This table gathers the maximum zone-centre phonon frequency without LO shift, elastic constant C44, effective electron mass and volume per atom of 11 crystals of space group R-3, all computed at the PBEsol level with the unnamed code.

```
crystal    max. phonon at Γ, no LO shift (cm⁻¹)  C44 (GPa)  electron mass (mₑ)  volume per atom (Å³)
Al2O3                                    724.79      94.99                0.39                   9.0
AlCuC2O6                                1413.75       4.92                1.22                   9.0
TeSO6                                    772.17     210.22                0.51                   9.6
MgGeO3                                   685.01      84.34                0.33                   9.8
MnCdC2O6                                1390.34      36.73                0.81                  10.7
TaNbAg2O6                                881.50      71.98                0.45                  11.9
La2MnCdO6                                660.98      24.40                1.77                  12.7
GaInF6                                   609.70      48.73                0.50                  13.3
Ca2LaRuO6                                695.07      50.72                0.85                  13.8
MgHfF6                                   655.03      58.87                0.61                  15.8
NbGaCl6                                  344.36       9.86                0.58                  26.2
```

As a rule, though not without exceptions, the volume per atom falls as the maximum zone-centre phonon frequency without LO shift rises. The trend fails for MnCdC2O6 against Al2O3: MnCdC2O6 leads in maximum zone-centre phonon frequency without LO shift (1390.34 cm⁻¹ against 724.79 cm⁻¹), but its volume per atom is larger (10.7 Å³ against 9.0 Å³). Averaged over the 8 crystals that contain oxygen, the maximum zone-centre phonon frequency without LO shift is 902.95 cm⁻¹. For the remainder, the average is 536.36 cm⁻¹.